### Crystals of space group C2/m: volume per atom, Young's modulus and density

Listed below are 9 crystals of space group C2/m together with their volume per atom, Young's modulus and density, as calculated in UPET 0.3.1 at the PET-OMAD-S level.

| crystal | volume per atom (Å³) | Young's modulus (GPa) | density (g/cm³) |
|---|---|---|---|
| Pt2IrTe6 | 24.345 | 68 | 10.22 |
| InCuTe2 | 23.911 | 66 | 7.53 |
| Pt2RuTe6 | 24.099 | 55 | 9.62 |
| Ta10NbV | 17.316 | 77 | 15.61 |
| Ti6C5N | 9.777 | 402 | 5.11 |
| Hf2Ru5N7 | 9.948 | 263 | 11.45 |
| Al5GaN6 | 8.483 | 471 | 4.71 |
| Si | 20.822 | 119 | 2.24 |
| Li4Sc2TaNbS8 | 16.337 | 104 | 4.12 |

As a general trend, a crystal with a higher Young's modulus tends to have a smaller volume per atom. One case running against this is Pt2IrTe6, whose Young's modulus (68 GPa) exceeds that of InCuTe2 (66 GPa) while its volume per atom (24.345 Å³) is larger than that of InCuTe2 (23.911 Å³). The highest Young's modulus in the table belongs to Al5GaN6, at 471 GPa, and the lowest to Pt2RuTe6, at 55 GPa. Of the crystals in the table, 3 contain nitrogen. Their Young's modulus averages 379 GPa, against 82 GPa for the others.